For 7 films that contain tin, we collect here the mean nearest-neighbour distance and surface energy as obtained from rigid-ion Morse calculations carried out in LAMMPS.

```
crystal        crystal structure    film  mean nearest-neighbour distance (Å)  surface energy (J/m²)
Sr2SnO4(110)                Cmce  13.0 Å                                2.149                   1.43
SnSiO4(010)                 Cmmm   9.6 Å                                1.834                   2.02
GeSnO4(010)                 Cmmm   9.8 Å                                1.909                   1.95
CaSnO3(10-11)                R-3   4.5 Å                                2.110                   1.09
ZnSn2O5(001)                Cmcm   5.2 Å                                1.936                   2.02
SnO2(001)                   Pa-3   5.1 Å                                1.966                   2.15
Mg2SnO4(100)                Pbam   5.2 Å                                1.977                   1.66
```

In terms of mean nearest-neighbour distance, the table spans from SnSiO4(010), at 1.834 Å, up to Sr2SnO4(110), at 2.149 Å. In most cases, a crystal with a larger mean nearest-neighbour distance than another has a lower surface energy. Not every pair follows this pattern. Although SnO2(001) has a larger mean nearest-neighbour distance than GeSnO4(010), 1.966 Å versus 1.909 Å, its surface energy of 2.15 J/m² is higher than that of GeSnO4(010), which is 1.95 J/m². Consider SnO2(001) and Mg2SnO4(100): their mean nearest-neighbour distances nearly coincide (1.966 Å and 1.977 Å), whereas the surface energy is 2.15 J/m² for the former and 1.66 J/m² for the latter.